optB88-vdW calculations performed in SIESTA 5.4.2 provide the minimum direct gaps of the 8 crystals that contain tellurium collected here. Prior to these calculations, all structures were relaxed with rev-vdW-DF2. Of the quantities in the table, the mean atomic mass alone is fixed by the formula and is not a calculated result.

\begin{tabular}{lrrr}
\hline
crystal & structure & minimum direct gap (eV) & mean atomic mass (u) \\
\hline
WTe2 & P6\_3/mmc & 1.01 & 146.3 \\
WMo3Te8 & Pmm2 & 0.84 & 124.4 \\
BiSb3Te4Se2 & R3m & 0.15 & 124.3 \\
BiSbTe2S & Cm & 0.59 & 123.6 \\
MoTe2 & P6\_3/mmc & 1.01 & 117.0 \\
BiAs3Te4Se2 & R3m & 0.19 & 110.2 \\
W2Mo2Te5S3 & Pm & 0.29 & 107.8 \\
MoTeSe & P-3m1 & 1.22 & 100.8 \\
\hline
\end{tabular}

The mean atomic mass shows no systematic dependence on the minimum direct gap for these crystals. MoTeSe and BiSb3Te4Se2 mark the two ends of the minimum direct gap range, at 1.22 eV and 0.15 eV respectively.